# Crystals with the rock-salt structure: density and mean nearest-neighbour distance

This entry covers 9 crystals with the rock-salt structure. Their density and mean nearest-neighbour distance come from vdW-DF3-opt2 calculations run in Quantum ESPRESSO 7.5. The column for the mean atomic mass is taken from the formula rather than from the calculations.

```
crystal	density (g/cm³)	mean nearest-neighbour distance (Å)	mean atomic mass (u)
AlN	4.1	2.03	20.49
BP	3.4	2.17	20.89
AlP	3.0	2.53	28.98
CuO	7.1	2.10	39.77
ZnO	6.8	2.15	40.69
GaN	7.3	2.12	41.87
ZrN	7.3	2.29	52.62
SnSe	6.0	3.01	98.84
CdTe	7.2	3.03	120.00
```

The density mostly rises along with the mean atomic mass. AlP does not fit this tendency. Its mean atomic mass is higher than that of AlN (28.98 u against 20.49 u), yet its density is lower (3.0 g/cm³ against 4.1 g/cm³). Why is AlP less dense than AlN when its atoms are heavier? Its volume per atom is larger, 16.24 Å³ against 8.38 Å³. Density equals mean atomic mass divided by volume per atom, so the extra room is enough to give AlP the lower value.